A look at lattice parameter c, volume per atom and formation energy in crystals of space group I-42d that contain selenium

Here are 9 crystals of space group I-42d that contain selenium, each with its lattice parameter c, volume per atom and formation energy. The numbers come from calculations with SevenNet-0, run in SevenNet.

| crystal | c (Å) | volume per atom (Å³) | formation energy (eV/atom) |
|---|---|---|---|
| CuBSe2 | 9.7485 | 17.274 | −0.14 |
| TlCuSe2 | 12.0336 | 26.589 | −0.24 |
| Ga2GeSe | 11.5199 | 24.581 | −0.30 |
| Al2GeSe | 11.3723 | 23.801 | −0.39 |
| InCuSe2 | 11.8354 | 25.432 | −0.44 |
| GaAgSe2 | 11.2373 | 25.815 | −0.46 |
| MnCdSe2 | 12.1721 | 27.818 | −0.53 |
| ZnBeSe2 | 10.7868 | 20.413 | −0.75 |
| LiGaSe2 | 11.0212 | 24.251 | −0.92 |

Of all the crystals here, MnCdSe2 has the largest lattice parameter c, at 12.1721 Å. CuBSe2 has the smallest, at 9.7485 Å. In most cases, the crystals with the larger lattice parameter c also show the larger volume per atom. Compare Ga2GeSe with GaAgSe2. The lattice parameter c is 11.5199 Å for Ga2GeSe and 11.2373 Å for GaAgSe2. The volume per atom is 24.581 Å³ for Ga2GeSe and 25.815 Å³ for GaAgSe2. So Ga2GeSe has the larger lattice parameter c but the smaller volume per atom.